This table holds calculated values of volume per atom and elastic constant C13 for 17 crystals of space group P-6m2 that contain arsenic. The calculations used MACE-MPA-0 and were run in MACE.

```
crystal     volume per atom (Å³)  C13 (GPa)
Ca3BiAs2P                 35.851         12
RbPb2AsBr2                35.303         16
KSr2AsCl2                 32.221          6
Mg3BiAs2P                 29.839         10
CaCdAsCl                  28.978         14
Cd2AsI                    28.538         22
CsCa4AsO3                 26.194         15
Ca3ZrAs2C                 25.538         46
Ca3HfAs2C                 25.132         49
TbSnAs                    24.742         32
KCa4AsO3                  24.219         15
TbCdAs                    23.218         41
Ca3TiAs2C                 22.873         34
Y2Be3As4                  22.032         29
TbGaAs                    21.186         52
Ni2SbAs                   16.159         74
VMoAs2                    15.921        123
```

Crystals with a larger volume per atom mostly have a lower elastic constant C13. Compare Ca3HfAs2C and Y2Be3As4: the volume per atom is 25.132 Å³ for Ca3HfAs2C and 22.032 Å³ for Y2Be3As4, while the elastic constant C13 is 49 GPa and 29 GPa. Against the tendency, the elastic constant C13 of Ca3HfAs2C is higher.

Another exception appears for RbPb2AsBr2 and CaCdAsCl. The volume per atom of RbPb2AsBr2 is larger (35.303 Å³ against 28.978 Å³), while its elastic constant C13 of 16 GPa is higher than the 14 GPa of CaCdAsCl. Along Ca3TiAs2C 34 GPa, Ca3ZrAs2C 46 GPa, Ca3HfAs2C 49 GPa, where a single element moves down its group, the elastic constant C13 rises steadily.